Computed formation energy, maximum zone-centre phonon frequency without LO shift, minimum optical phonon frequency and mean nearest-neighbour distance for a set of crystals of space group Cm

We calculated the formation energy, maximum zone-centre phonon frequency without LO shift, minimum optical phonon frequency and mean nearest-neighbour distance of 14 crystals of space group Cm with PET-OMAD-S, using UPET, and collect the results in the table below.

| crystal | formation energy (eV/atom) | max. phonon at Γ, no LO shift (cm⁻¹) | min. optical phonon at Γ (cm⁻¹) | mean nearest-neighbour distance (Å) |
|---|---|---|---|---|
| YGa2InN4 | -0.453 | 613 | -243.3 | 2.1040 |
| Ge7Sn3Pb2 | 0.143 | 237 | 20.2 | 2.5674 |
| Au2HgSnSe3S | -0.104 | 305 | 28.0 | 2.4468 |
| Zn4TeSe3 | -0.589 | 221 | 45.5 | 2.4583 |
| WSiC2 | 0.308 | 813 | 56.2 | 1.9174 |
| Ti7TaSiC3 | -0.461 | 677 | 58.1 | 2.1254 |
| HfSiGeN4 | -0.816 | 932 | 63.8 | 1.8770 |
| Ga6AsP5 | -0.384 | 367 | 66.1 | 2.3592 |
| Al3Ga3InN7 | -0.867 | 746 | 97.7 | 1.9220 |
| SiGeSnN4 | -0.260 | 821 | 108.1 | 1.9036 |
| NaLuC4 | 0.409 | 1846 | 109.7 | 1.6693 |
| Nb2MoSi4Ge2 | -0.476 | 347 | 137.4 | 2.6492 |
| TaNbSi2Ge2 | -0.406 | 307 | 138.5 | 2.6806 |
| TaMoSi2Ge2 | -0.378 | 351 | 146.1 | 2.6399 |

We find no evident connection between the formation energy and the mean nearest-neighbour distance for this set of crystals. Among the crystals considered, NaLuC4 has the highest formation energy (0.409 eV/atom), whereas Al3Ga3InN7 has the lowest formation energy (-0.867 eV/atom).

The phonon frequencies listed in the table follow the usual convention, in which an imaginary frequency is reported as a negative number. Any such value implies that the structure is unstable in this form.